**Crystals that contain oxygen: minimum direct gaps**

Listed here are 8 crystals that contain oxygen with their minimum direct gaps. The values come from calculations with optB86b-vdW+U, run in VASP 6.6.1. Structural relaxation preceded these calculations and was done with PBEsol. Mean atomic masses in the table come directly from the formulas, not from the calculations.

```
crystal,structure,mean atomic mass (u),minimum direct gap (eV)
Li2TiWO6,P4/m,34,2.06
Li2WGeO6,P4/m,37,2.30
BaSrTi2O6,Fm-3m,42,2.36
BaTiO3,Amm2,47,2.98
BaSrZr2O6,Fm-3m,50,3.30
ZrTiZn2O6,R3,37,3.55
BaSrHf2O6,Fm-3m,68,3.69
Zr2HfO6,P-3m1,51,3.78
```

The minimum direct gap and the mean atomic mass mostly rise together in this table. Compared with BaTiO3, ZrTiZn2O6 has a larger minimum direct gap, 3.55 eV against 2.98 eV. Even so, its mean atomic mass of 37 u is lower than that of BaTiO3, 47 u.